The surface energy and mean nearest-neighbour distance in this table rest on calculations with PET-OMat-S in UPET and cover 10 films with (010) faces that contain sulfur.

| crystal | crystal structure | film | surface energy (J/m²) | mean nearest-neighbour distance (Å) |
|---|---|---|---|---|
| FeAsS(010) | P2_1/c | 14.0 Å | 1.04 | 2.224 |
| Ga2S3(010) | Cc | 13.1 Å | 0.40 | 2.250 |
| Fe2SbAsS2(010) | P-1 | 10.8 Å | 0.93 | 2.252 |
| CuBiS2(010) | Pnma | 3.9 Å | 0.18 | 2.296 |
| NbVS4(010) | Cmmm | 4.1 Å | 0.42 | 2.358 |
| HfTiS4(010) | Pc | 6.0 Å | 0.22 | 2.399 |
| Ag2S(010) | Cmcm | 14.8 Å | 0.12 | 2.422 |
| Sn2Pb3S5(010) | C2/m | 5.8 Å | 0.05 | 2.643 |
| Pb5SeS4(010) | Immm | 5.9 Å | 0.09 | 2.715 |
| Ge4SnTe4S(010) | Cm | 4.2 Å | 0.17 | 2.717 |

No crystal here exceeds Ge4SnTe4S(010) in mean nearest-neighbour distance (2.717 Å), and none falls below FeAsS(010) (2.224 Å). As a rule, the surface energy is lower where the mean nearest-neighbour distance is larger, with some exceptions. Ge4SnTe4S(010) runs against this trend. Its mean nearest-neighbour distance is larger than that of Sn2Pb3S5(010) (2.717 Å against 2.643 Å), yet its surface energy is higher (0.17 J/m² against 0.05 J/m²). A similar mean nearest-neighbour distance does not mean a similar surface energy: Ga2S3(010) has 2.250 Å and 0.40 J/m², Fe2SbAsS2(010) has 2.252 Å and 0.93 J/m².